## Survey of Debye temperature, bulk modulus, Poisson's ratio and density across crystals of space group P4/m

This table gives the Debye temperature, bulk modulus, Poisson's ratio and density of 6 crystals of space group P4/m. The values are results of calculations with PET-OMAD-S in UPET 0.3.1.

```
crystal    elastic Debye temperature (K)  bulk modulus (GPa)  Poisson's ratio  density (g/cm³)
Cs2GeSnI6                          131.2                  18           0.2867              4.8
SrScB4C4                           805.4                 158           0.2336              3.7
SrTiB4C4                           784.5                 166           0.2500              3.9
SrZrB4C4                           811.4                 176           0.2100              4.5
SrHfB4C4                           703.4                 184           0.2205              6.0
Ni8WMo                             436.6                 235           0.3215             11.0
```

On the whole, the bulk modulus is higher where the density is higher. This is a tendency, not a law. Cs2GeSnI6 is an exception. Its density is higher than that of SrTiB4C4 (4.8 g/cm³ against 3.9 g/cm³). Yet its bulk modulus, 18 GPa, is lower than that of SrTiB4C4, 166 GPa.